## Calculated static permittivity and volume per atom of crystals of space group C2/m that contain oxygen

The following table contains calculated static permittivity and volume per atom for 13 crystals of space group C2/m that contain oxygen. The calculations were done with PBEsol in the unnamed plane-wave code.

```
crystal,static relative permittivity,volume per atom (Å³)
LuYO3,21.42,12.880
CsTlO,11.59,27.450
Y2InCu3O6,10.85,14.641
Ba2LaNbO6,49.51,15.817
Ba2Nb2O7,8.49,19.991
TaGaO4,13.77,12.459
Ba2YTaO6,38.28,14.808
MgZnO2,16.82,9.530
Ca3Nb2O8,18.33,14.362
Al2O3,8.90,9.424
LaCO,14.48,16.770
KTlO,10.35,22.980
ThTi2O6,30.89,12.696
```

Within this set, the static permittivity and the volume per atom vary without any evident connection. The smallest volume per atom in this set is that of Al2O3 (9.424 Å³), and the largest is that of CsTlO (27.450 Å³).